# A table of mean nearest-neighbour distance, shear modulus and formation energy for crystals of space group Cm that contain antimony

The table below collects the mean nearest-neighbour distance, shear modulus and formation energy for 10 crystals of space group Cm that contain antimony, computed with PET-MAD-S 1.6 in UPET 0.3.1. The mean atomic mass column isn't a calculated result, since it simply follows from the formula.

\begin{tabular}{lrrrr}
\hline
crystal & mean atomic mass (u) & mean nearest-neighbour distance (Å) & shear modulus (GPa) & formation energy (eV/atom) \\
\hline
AlBSbAs & 58.6 & 2.26 & 48.40 & 0.07 \\
In8Ag6BiSb & 118.5 & 2.86 & 6.23 & 0.02 \\
B4SbAsP2 & 37.7 & 2.01 & 120.77 & -0.10 \\
Al2GaSb2As5 & 74.2 & 2.51 & 20.66 & -0.16 \\
TaNb5Sb6 & 114.7 & 2.80 & 50.36 & -0.16 \\
AlGa5Sb6 & 92.2 & 2.66 & 27.64 & -0.24 \\
In8SbAsP6 & 81.3 & 2.57 & 27.74 & -0.34 \\
Al4InSb2P3 & 55.9 & 2.45 & 34.40 & -0.43 \\
K8Sb5P & 68.0 & 3.19 & 10.04 & -0.56 \\
Zn3Al3SbAs2Se3 & 65.5 & 2.46 & 32.59 & -0.67 \\
\hline
\end{tabular}

There's a trend here: go to a larger mean nearest-neighbour distance and the shear modulus tends to be lower. One exception is TaNb5Sb6 against Al2GaSb2As5: TaNb5Sb6 has the larger mean nearest-neighbour distance (2.80 Å against 2.51 Å), yet its shear modulus is higher, 50.36 GPa against 20.66 GPa. If we look down the shear modulus column, B4SbAsP2 has the highest shear modulus, 120.77 GPa, while In8Ag6BiSb has the lowest shear modulus, 6.23 GPa.